**Exercise: surface energy, work function and mean nearest-neighbour distance across films with (110) faces**

Consider 9 films with (110) faces. For each of them, surface energy, work function and mean nearest-neighbour distance were calculated with r2SCAN, using VASP 6.6.1, and the results are collected in the table.

| crystal | crystal structure | film | surface energy (J/m²) | work function (eV) | mean nearest-neighbour distance (Å) |
|---|---|---|---|---|---|
| BeNi(110) | CsCl type | 9.1 Å | 2.524 | 5.183 | 2.221 |
| NbP(110) | I4_1md | 3.5 Å | 2.175 | 4.231 | 2.457 |
| TaFeSb(110) | half-Heusler | 4.2 Å | 2.114 | 4.160 | 2.374 |
| TaAs(110) | I4_1md | 3.6 Å | 1.832 | 4.342 | 2.555 |
| LuAu(110) | CsCl type | 7.4 Å | 1.182 | 3.520 | 2.963 |
| ScS(110) | rock salt | 7.3 Å | 1.115 | 3.048 | 2.539 |
| AuSn(110) | P4/mmm | 9.7 Å | 0.387 | 4.383 | 2.964 |
| SnTe(110) | rock salt | 11.3 Å | 0.353 | 4.401 | 3.064 |
| Cs2WCl6(110) | Fm-3m | 10.7 Å | 0.134 | 4.244 | 2.645 |

No clear connection between work function and mean nearest-neighbour distance can be read from these values. Reading down the column, BeNi(110) has the largest work function, 5.183 eV, and ScS(110) the smallest, 3.048 eV.